## Table of band gap and electron affinity for films that contain oxygen

I calculated the band gap and electron affinity for 8 films that contain oxygen with PBE, using VASP, and list the results below.

```
crystal         crystal structure                    film  band gap (eV)  electron affinity (eV)
Mg3Zn2O5(010)                Immm                   6.4 Å          2.291                   2.873
K4I2O(100)                 I4/mmm                   5.4 Å          1.366                   1.730
ZrHfO4(110)                I4_1/a                   5.4 Å          2.880                   2.604
Zn3Te2O(10-10)                  –  11 Å, O at the surface          0.593                   4.540
MgZn3O4(11-20)               P3m1                   8.2 Å          1.642                   4.222
AlInO3(10-10)            P6_3/mmc                  11.4 Å          1.194                   4.367
BaMgAg2O4(001)                  –  9 Å, Mg at the surface          0.553                   4.536
MgSiO3(001)                  C2/m                  22.2 Å          2.682                   3.336
```

As a rule, a larger band gap goes with a smaller electron affinity here, with some exceptions. MgSiO3(001) goes against this. Its band gap is larger than that of K4I2O(100) (2.682 eV against 1.366 eV), yet its electron affinity is larger (3.336 eV against 1.730 eV).